### Results for crystals that contain zirconium: density and minimum optical phonon frequency

This step of the workflow collects the density and minimum optical phonon frequency of 20 crystals that contain zirconium, each calculated with MACE-MPA-0+D3(BJ) using MACE.

```
crystal             structure  density (g/cm³)  min. optical phonon at Γ (cm⁻¹)
Zr3GeO8                  Cmmm            5.376                               64
Zr2SeS3                 P-3m1            4.344                               16
Zr3GeO8                 P-4m2            5.841                             -152
Sr3ZrTi2O9              P-3m1            5.129                              -61
Zr3TiSe2O6                 Pm            5.278                             -139
Zr3Si3N8                   Pm            4.120                               55
ZrHf2SnS8                P2/m            5.178                               26
ZrSnS4                   P2/m            4.170                               61
ZrHfPb2O6                I4mm            8.866                              -87
SrZr2PbO6                Amm2            6.574                               46
Zr2Hf3Se7S3              P3m1            6.435                               12
BaZrO3       cubic perovskite            6.054                              102
SrZr2PbO6                Pmm2            6.443                               51
LaZrNO2                  Imma            6.483                              -43
ZrTiSe2S2                P3m1            4.632                               30
Mg2ZrTiO6                Pmm2            3.433                               37
SrZrO3       cubic perovskite            5.179                              -78
ZrSnO3                   P4mm            5.746                              -94
Sr2ZrPbO6              P4/mmm            6.326                             -183
ZrHfO4                 P2_1/c            7.184                               86
```

The two ends of the density column are ZrHfPb2O6, whose value of 8.866 g/cm³ is the highest, and Mg2ZrTiO6, whose value of 3.433 g/cm³ is the lowest. In this table, the density and the minimum optical phonon frequency show no clear relation to each other. Although Zr3TiSe2O6 and ZrHf2SnS8 are close in density (5.278 g/cm³ and 5.178 g/cm³), their minimum optical phonon frequency is clearly not the same, at -139 cm⁻¹ for Zr3TiSe2O6 and 26 cm⁻¹ for ZrHf2SnS8. Negative entries in the phonon frequency table represent imaginary frequencies. Where such a value appears, the structure is not stable in the form given.